## Results for crystals that contain oxygen, band gap and effective electron mass

I calculated the band gap and effective electron mass of 14 crystals that contain oxygen with rev-vdW-DF2 in CP2K. The results are in the table. These values rest on structures relaxed with PBEsol. The mean atomic mass column comes from the formula, not from the calculations.

<table>
<tr><th>crystal</th><th>band gap (eV)</th><th>mean atomic mass (u)</th><th>electron mass (mₑ)</th></tr>
<tr><td>HfSnO4 (P2_1/m)</td><td>2.72</td><td>60</td><td>0.419</td></tr>
<tr><td>Rb2Al2Sb2O7 (P-3m1)</td><td>3.49</td><td>45</td><td>0.736</td></tr>
<tr><td>HfGeO4 (I4_1/a)</td><td>4.26</td><td>53</td><td>0.727</td></tr>
<tr><td>MgHfAl2O6 (P4/mmm)</td><td>2.13</td><td>35</td><td>0.365</td></tr>
<tr><td>In2Ge2O7 (C2/m)</td><td>1.96</td><td>44</td><td>0.234</td></tr>
<tr><td>Cu8SeSO2 (F-43m)</td><td>1.15</td><td>54</td><td>0.552</td></tr>
<tr><td>Si3GeO8 (Cmmm)</td><td>3.84</td><td>24</td><td>0.414</td></tr>
<tr><td>Si2SnO6 (C2)</td><td>3.50</td><td>30</td><td>0.546</td></tr>
<tr><td>LiHf2InO6 (Pmm2)</td><td>2.11</td><td>57</td><td>0.526</td></tr>
<tr><td>Li4TaNb2BiO12 (R3)</td><td>2.03</td><td>40</td><td>2.304</td></tr>
<tr><td>Mg2SiO4 (spinel)</td><td>5.06</td><td>20</td><td>0.390</td></tr>
<tr><td>ZrHf2TiO8 (C222)</td><td>3.00</td><td>52</td><td>0.866</td></tr>
<tr><td>YClO (P4/nmm)</td><td>5.12</td><td>47</td><td>0.542</td></tr>
<tr><td>PbZrO3 (P4mm)</td><td>2.19</td><td>69</td><td>0.318</td></tr>
</table>

The effective electron mass is largest for Li4TaNb2BiO12 (2.304 mₑ) and smallest for In2Ge2O7 (0.234 mₑ). I see no clear link between the effective electron mass and the band gap here. Close in effective electron mass (0.552 mₑ for Cu8SeSO2, 0.546 mₑ for Si2SnO6), the two differ clearly in band gap: 1.15 eV and 3.50 eV.